For 9 crystals of three elements, the mean nearest-neighbour distance and density were calculated with PBEsol. The calculations were performed with GPAW, and the results are collected in the table. The column for the mean atomic mass contains no calculated results, since this quantity is determined by the formula.

| crystal | mean nearest-neighbour distance (Å) | mean atomic mass (u) | density (g/cm³) |
|---|---|---|---|
| VCrS4 (Cmmm) | 2.2727 | 39 | 3.85 |
| TlPF6 (R-3m) | 1.8155 | 44 | 4.80 |
| Ba3SbN (Pm-3m) | 2.9584 | 110 | 5.58 |
| AlIn3N4 (P-43m) | 2.0081 | 53 | 6.32 |
| Hg3Sb2P4 (P-43m) | 2.6659 | 108 | 6.85 |
| TiCoGe (P-62m) | 2.4404 | 60 | 7.46 |
| Ge3Sn2Pb7 (P3m1) | 2.7793 | 159 | 7.60 |
| Ta2NbP3 (P-62m) | 2.5217 | 91 | 9.75 |
| YInPt (P-62m) | 2.8463 | 133 | 10.50 |

The densities and mean atomic masses in the table are broadly correlated: crystals with a higher density mostly show a higher mean atomic mass. One deviation from the trend is found when TiCoGe is compared with Ba3SbN: with a higher density (7.46 g/cm³ against 5.58 g/cm³), TiCoGe nevertheless has a mean atomic mass that is lower (60 u against 110 u). The lower density of Ba3SbN compared with TiCoGe, despite its heavier atoms, is explained by its larger volume per atom, 32.6 Å³ against 13.3 Å³. With 10.50 g/cm³, YInPt has the highest density of all crystals in the table, whereas the density of VCrS4 is lowest, at 3.85 g/cm³. The density of TiCoGe is 7.46 g/cm³, close to the 7.60 g/cm³ of Ge3Sn2Pb7, whereas the mean atomic mass is 60 u for TiCoGe and 159 u for Ge3Sn2Pb7.